Calculated maximum zone-centre phonon frequency without LO shift and volume per atom of crystals that contain strontium

For 9 crystals that contain strontium, the maximum zone-centre phonon frequency without LO shift and volume per atom were computed with MACE-MPA-0, using MACE. The results are given in the table. Unlike the other columns, the mean atomic mass follows from the chemical formula and needs no calculation.

| crystal | max. phonon at Γ, no LO shift (cm⁻¹) | volume per atom (Å³) | mean atomic mass (u) |
|---|---|---|---|
| SrCa2Pd3O6 (Cmmm) | 579.22 | 13.19 | 49 |
| SrYPd4C4 (F222) | 465.56 | 14.54 | 65 |
| SrZr3Pb2O9 (Amm2) | 757.33 | 15.13 | 61 |
| SrSnBi2O6 (R32) | 561.80 | 17.51 | 72 |
| SrCoSO (Cmcm) | 307.68 | 17.73 | 49 |
| Sr2TlAgO4 (P4/mmm) | 669.62 | 19.71 | 69 |
| SrSi2 (P6/mmm) | 288.52 | 22.96 | 48 |
| SrLi4Se2I2 (P4/mmm) | 402.81 | 28.95 | 59 |
| SrLiSn (P6_3/mmc) | 278.65 | 28.96 | 71 |

The maximum zone-centre phonon frequency without LO shift is highest for SrZr3Pb2O9 (757.33 cm⁻¹) and lowest for SrLiSn (278.65 cm⁻¹). Crystals with a larger volume per atom mostly have a lower maximum zone-centre phonon frequency without LO shift, though this is a tendency and not a strict rule. The trend does not hold for Sr2TlAgO4 and SrYPd4C4. The volume per atom is 19.71 Å³ for Sr2TlAgO4 and 14.54 Å³ for SrYPd4C4, while the maximum zone-centre phonon frequency without LO shift is 669.62 cm⁻¹ and 465.56 cm⁻¹ respectively, so the maximum zone-centre phonon frequency without LO shift of Sr2TlAgO4 is higher. Compare SrSnBi2O6 and SrCoSO. Their volumes per atom are almost equal, 17.51 Å³ and 17.73 Å³, while the maximum zone-centre phonon frequency without LO shift is 561.80 cm⁻¹ for SrSnBi2O6 and 307.68 cm⁻¹ for SrCoSO. The 5 crystals that contain oxygen have a mean maximum zone-centre phonon frequency without LO shift of 575.13 cm⁻¹, compared with 358.88 cm⁻¹ for the others.